Formation energy, minimum optical phonon frequency and refractive index for a set of crystals that contain selenium

The table below lists the formation energy, minimum optical phonon frequency and refractive index of 10 crystals that contain selenium, calculated with PBE in VASP 6.6.1.

<table>
<tr><th>crystal</th><th>structure</th><th>formation energy (eV/atom)</th><th>min. optical phonon at Γ (cm⁻¹)</th><th>long-wavelength refractive index</th></tr>
<tr><td>NaPSeS</td><td>R3m</td><td>−0.3686</td><td>−102</td><td>3.795</td></tr>
<tr><td>Ga2SeS</td><td>Pmn2_1</td><td>−0.5415</td><td>53</td><td>2.791</td></tr>
<tr><td>Ga2CdSe4</td><td>I-4</td><td>−0.6217</td><td>62</td><td>2.729</td></tr>
<tr><td>MgPbTeSe</td><td>P3m1</td><td>−0.6493</td><td>30</td><td>2.617</td></tr>
<tr><td>Mg2Zn2TeSe3</td><td>Fmm2</td><td>−0.8777</td><td>64</td><td>2.493</td></tr>
<tr><td>Ba4TeSe3</td><td>Pm-3m</td><td>−1.9902</td><td>47</td><td>2.330</td></tr>
<tr><td>KAuSeO6</td><td>P312</td><td>−0.5952</td><td>96</td><td>2.260</td></tr>
<tr><td>Mg3Se2S</td><td>Imm2</td><td>−1.3047</td><td>74</td><td>2.110</td></tr>
<tr><td>Mg3Se2S</td><td>P3m1</td><td>−1.3002</td><td>50</td><td>2.109</td></tr>
<tr><td>K8SeS3</td><td>Pm-3m</td><td>−1.0717</td><td>65</td><td>1.776</td></tr>
</table>

At the top of the refractive index range sits NaPSeS with 3.795. At the bottom is K8SeS3 with 1.776. Crystals with a higher formation energy mostly have a higher refractive index as well, though not in every case. One exception: K8SeS3 has the higher formation energy (−1.0717 eV/atom against −1.9902 eV/atom for Ba4TeSe3), yet its refractive index (1.776) is lower than that of Ba4TeSe3 (2.330). KAuSeO6 and MgPbTeSe form a further exception. KAuSeO6 has the higher formation energy (−0.5952 eV/atom against −0.6493 eV/atom), yet its refractive index (2.260) is lower than that of MgPbTeSe (2.617). Imaginary phonon frequencies are reported in this table as negative values. A structure with one or more of them is not stable in this form.